## Calculated mean nearest-neighbour distance and density of crystals of two elements

For 17 crystals of two elements, the mean nearest-neighbour distance and density were calculated with PBEsol using GPAW and are given below. The column with the mean atomic mass follows from the formula alone.

```
crystal,mean atomic mass (u),mean nearest-neighbour distance (Å),density (g/cm³)
RhIr (P4/mmm),147.6,2.69,17.7
NiPt (WC type),126.9,2.61,16.1
TaN (rock salt),97.5,2.19,15.4
TaRu3 (Cu3Au type),121.0,2.73,14.0
PtAs2 (C2/c),115.0,2.42,9.7
Tl2S (P6_3/mmc),146.9,3.10,9.5
TaSi2 (P6_422),79.0,2.57,9.1
InAg (P-3m1),111.3,2.87,9.1
PdSb2 (C2/c),116.6,2.59,7.9
GaCo (P6/mmm),64.3,2.44,7.7
CuSe2 (Pnnm),73.8,2.42,6.5
CaCd2 (Imma),88.3,2.98,5.9
SnO (zinc blende),67.4,2.32,5.8
GeSe (zinc blende),75.8,2.70,4.2
Si7Pb (Amm2),50.5,2.39,3.8
TiO2 (P6_222),26.6,1.81,2.2
SiS2 (Fd-3m),30.7,2.11,1.3
```

As a tendency, the mean atomic mass is higher for the crystals with a higher density. The tendency fails for TaN and Tl2S. Although TaN has the higher density, 15.4 g/cm³ against 9.5 g/cm³, its mean atomic mass of 97.5 u is lower than the 146.9 u of Tl2S. Because its volume per atom of 25.718 Å³ exceeds the 10.495 Å³ of TaN, Tl2S has the lower density, although its atoms are heavier on average. GeSe and GaCo form another exception. Although GaCo has the higher density of the two, at 7.7 g/cm³ compared with 4.2 g/cm³, its mean atomic mass of 64.3 u is lower than the 75.8 u of GeSe. The lower density of GeSe comes from its volume per atom of 30.164 Å³, compared with 13.842 Å³ for GaCo. This outweighs its heavier atoms.